## Calculated lattice parameter a and elastic constant C11 of crystals of space group P-62m that contain arsenic

Using PET-OMat-S in UPET, I worked out the lattice parameter a and elastic constant C11 for 12 crystals of space group P-62m that contain arsenic, and these calculated values make up the table below.

```
crystal,a (Å),C11 (GPa)
Mn3Co3AsP2,5.8954,267
Co2NiIrAs2,6.3897,226
Hf3As2S3,7.1640,221
Mn3Ni3AsP2,5.9307,213
CuRhAs,6.4987,211
Co2NiPdAs2,6.4538,179
V3As2Se3,7.0655,159
Co2NiPtAs2,6.4546,151
CoRhAs,6.3565,102
Ca3Ag3SbAs2,7.3964,94
Li6CoAs2,7.4610,85
Ba2NaLiAs2,8.0548,39
```

The lattice parameter a ranges from 5.8954 Å for Mn3Co3AsP2 up to 8.0548 Å for Ba2NaLiAs2. There is a general tendency for the lattice parameter a to be smaller where the elastic constant C11 is higher.

Hf3As2S3 and CoRhAs are a case where the tendency fails, since Hf3As2S3 has the higher elastic constant C11 (221 GPa compared with 102 GPa) but a lattice parameter a that is larger (7.1640 Å compared with 6.3565 Å). For the 4 crystals that contain nickel, the average lattice parameter a comes to 6.3072 Å, against 6.9865 Å for the remaining crystals.